# Computed formation energy and density across crystals of space group P-6m2 that contain silver

Calculations with PBEsol in VASP 6.6.1 provided the formation energy and density of 12 crystals of space group P-6m2 that contain silver, which are summarized in the table below. Unlike the other columns, the mean atomic mass is taken from the formula and not from the calculations.

<table>
<tr><th>crystal</th><th>formation energy (eV/atom)</th><th>mean atomic mass (u)</th><th>density (g/cm³)</th></tr>
<tr><td>LiAl2AgO4</td><td>-2.3353</td><td>29.1</td><td>4.7</td></tr>
<tr><td>CsAl2AgO4</td><td>-1.9120</td><td>44.8</td><td>5.7</td></tr>
<tr><td>Li2TaAgO4</td><td>-1.6567</td><td>45.8</td><td>6.0</td></tr>
<tr><td>Li2NbAgO4</td><td>-1.6450</td><td>34.8</td><td>4.5</td></tr>
<tr><td>Li2VAgO4</td><td>-1.5660</td><td>29.6</td><td>4.1</td></tr>
<tr><td>Sr2AgPtAs2</td><td>-0.8870</td><td>104.7</td><td>7.3</td></tr>
<tr><td>RbIn6Ag4</td><td>-0.0930</td><td>109.6</td><td>7.7</td></tr>
<tr><td>Al5CuAg4</td><td>-0.0860</td><td>63.0</td><td>6.7</td></tr>
<tr><td>Ag3Au3Sn2</td><td>-0.0722</td><td>144.0</td><td>13.0</td></tr>
<tr><td>Zn7Ag</td><td>-0.0303</td><td>70.7</td><td>8.2</td></tr>
<tr><td>Ag2AuSn</td><td>0.0631</td><td>132.9</td><td>11.7</td></tr>
<tr><td>Co2CuAg</td><td>0.3494</td><td>72.3</td><td>9.7</td></tr>
</table>

Of all entries, Li2VAgO4 shows the lowest density, 4.1 g/cm³, and Ag3Au3Sn2 the highest, 13.0 g/cm³. When the crystals are compared pairwise, the one with the higher mean atomic mass mostly has the higher density too. Not every pair follows the rule. For Sr2AgPtAs2 the mean atomic mass is 104.7 u and for Zn7Ag it is 70.7 u, yet the density of Sr2AgPtAs2 (7.3 g/cm³) is lower than that of Zn7Ag (8.2 g/cm³). The lower density of Sr2AgPtAs2 comes entirely from the room its atoms occupy. Its volume per atom is 23.696 Å³, whereas that of Zn7Ag is 14.258 Å³, and this more than offsets the heavier atoms of Sr2AgPtAs2, because density is mean atomic mass divided by volume per atom. A further exception appears for RbIn6Ag4 and Co2CuAg. Here RbIn6Ag4 has a higher mean atomic mass, 109.6 u compared with 72.3 u, but a density that is lower, 7.7 g/cm³ compared with 9.7 g/cm³. Although the atoms of RbIn6Ag4 are heavier than those of Co2CuAg, RbIn6Ag4 is the less dense of the two. This follows from the volume per atom, which is 23.499 Å³ for RbIn6Ag4 and 12.384 Å³ for Co2CuAg. Since density is mean atomic mass over volume per atom, the larger volume outweighs the heavier atoms.

These calculations say nothing about whether all of the crystals can be made, and some of them have so far been described only on paper.